### Results for crystals that contain copper: c-axis phonon-limited resistivity at 300 K and mean nearest-neighbour distance

The unnamed code was used with r2SCAN to calculate the c-axis phonon-limited resistivity at 300 K and mean nearest-neighbour distance of 9 crystals that contain copper. The table gives the results.

```
crystal        structure  c-axis phonon-limited resistivity at 300 K (μΩ cm)  mean nearest-neighbour distance (Å)
Cu2Ge              P-62m                                                15.6                               2.5032
Ta3Cu2            I4/mmm                                                56.6                               2.6771
Ti2Al2Cu2PtIr      P-4m2                                                77.5                               2.6273
In4NiCu           P4/mmm                                                 5.8                               2.6782
Cu3Ir           P6_3/mmc                                                19.6                               2.5751
CuPt3             P4/mmm                                                14.4                               2.6681
Ti2Al2Cu2PdPt      P-4m2                                                86.1                               2.6407
CuRu             WC type                                                20.8                               2.6143
NiCu2             I4/mmm                                                 3.0                               2.4835
```

Here the mean nearest-neighbour distance does not follow the c-axis phonon-limited resistivity at 300 K in any clear pattern.